Computed effective hole mass and mean nearest-neighbour distance of selected crystals of three elements

For this report I calculated the effective hole mass and mean nearest-neighbour distance of 10 crystals of three elements, using r2SCAN+rVV10 in VASP, and the results are gathered in the table below.

| crystal | hole mass (mₑ) | mean nearest-neighbour distance (Å) |
|---|---|---|
| PbTeO3 (P2_1/m) | 2.28 | 2.005 |
| B3SbN2 (R32) | 1.50 | 1.588 |
| W3MoSe8 (P-6m2) | 0.90 | 2.533 |
| W4TeS7 (R3m) | 0.79 | 2.434 |
| Al5GaN6 (P31m) | 0.71 | 1.889 |
| CdHgI4 (P-4m2) | 0.62 | 2.818 |
| Mg3BeTe4 (P-43m) | 0.45 | 2.603 |
| Al3Sb2As (P3m1) | 0.22 | 2.560 |
| Al4InSb5 (R3m) | 0.20 | 2.679 |
| Ca3BiN (Pm-3m) | 0.16 | 2.644 |

In most cases a larger mean nearest-neighbour distance goes with a smaller effective hole mass. W3MoSe8 and Al5GaN6 are a case where the tendency fails, since W3MoSe8 has the larger mean nearest-neighbour distance (2.533 Å compared with 1.889 Å) but an effective hole mass that is larger (0.90 mₑ compared with 0.71 mₑ). The mean nearest-neighbour distance is largest for CdHgI4, at 2.818 Å, and smallest for B3SbN2, at 1.588 Å.